I calculated the mean nearest-neighbour distance and density of 8 crystals of space group Im-3 that contain antimony with MACE-MPA-0 in MACE, and the results are in the table below. Unlike the other columns, the mean atomic mass was not calculated but taken from the formula.

```
crystal,mean nearest-neighbour distance (Å),density (g/cm³),mean atomic mass (u)
FeSb3,2.54,7.340,105.28
NiSb3,2.59,7.106,105.99
CoSb3,2.54,7.413,106.05
LaFe4Sb12,2.59,7.934,107.26
RhSb3,2.64,7.572,117.05
CaOs4Sb12,2.69,9.085,133.07
LaOs4Sb12,2.70,9.425,138.88
EuOs4Sb12,2.70,9.484,139.65
```

There is a general tendency for the mean atomic mass and the mean nearest-neighbour distance to rise together, though not in every case. CoSb3 and NiSb3 go against this. The mean atomic mass of CoSb3 is higher (106.05 u against 105.99 u), but its mean nearest-neighbour distance is smaller than that of NiSb3 (2.54 Å against 2.59 Å).